For 8 films that contain gold I computed the surface energy, density of states near the Fermi level and work function with PBEsol. The calculations were carried out in VASP, and the table summarizes the results.

\begin{tabular}{lrrrrr}
\hline
crystal & crystal structure & film & surface energy (J/m²) & DOS within 0.2 eV of the Fermi level (states/eV per atom) & work function (eV) \\
\hline
Li3Au(110) & Fm-3m & 11.0 Å & 0.7 & 0.397 & 3.31 \\
CoAuSi2(100) & Pmn2\_1 & 7.0 Å & 1.6 & 0.448 & 4.82 \\
Mn3AuPd2(010) & Cmmm & 18.1 Å & 1.8 & 0.674 & 4.43 \\
LaAl3Au(100) & I4mm & 6.5 Å & 1.4 & 0.609 & 3.97 \\
Zr2Au(101) & I4/mmm & 12.6 Å & 1.9 & 0.809 & 3.40 \\
Ba2AuPtAs2(11-20) & P-6m2 & 8.8 Å & 0.8 & 0.595 & 3.43 \\
Tl2Au(101) & I4/mcm & 8.9 Å & 0.4 & 0.406 & 3.79 \\
AuPt(101) & P4/mmm & 9.1 Å & 1.6 & 0.961 & 5.31 \\
\hline
\end{tabular}

On the whole, the surface energy rises with the density of states near the Fermi level: where the density of states near the Fermi level is higher, the surface energy is mostly higher too. I find a departure from this tendency in LaAl3Au(100) and CoAuSi2(100). The density of states near the Fermi level is 0.609 states/eV per atom for LaAl3Au(100) and 0.448 states/eV per atom for CoAuSi2(100), so it is higher for LaAl3Au(100), yet the surface energy of LaAl3Au(100), 1.4 J/m², is lower than the 1.6 J/m² of CoAuSi2(100). The calculated surface energy is lowest for Tl2Au(101), with 0.4 J/m², and highest for Zr2Au(101), with 1.9 J/m².